The following table gives calculated values for 6 crystals of space group Pm-3m that contain sulfur. The Grüneisen parameter, effective electron mass and lattice parameter a were computed with PBEsol, and all runs were performed with VASP.

```
crystal  Grüneisen parameter at 300 K  electron mass (mₑ)  a (Å)
BaSr3S4                          1.47                0.41   6.08
Ba4Se3S                          1.49                0.40   6.50
Ca4Se3S                          1.50                0.38   5.82
Sr4Se3S                          1.49                0.37   6.15
CaMg3S4                          1.79                0.34   5.32
K8Se3S                           1.32                0.32   7.55
```

No clear relation between effective electron mass and lattice parameter a is apparent in this table. Along Ca4Se3S 0.38 mₑ, Sr4Se3S 0.37 mₑ, Ba4Se3S 0.40 mₑ, where a single element descends its group, the effective electron mass rises at some steps and falls at others. Of the crystals in the table, BaSr3S4 has the largest effective electron mass, at 0.41 mₑ, and K8Se3S the smallest, at 0.32 mₑ.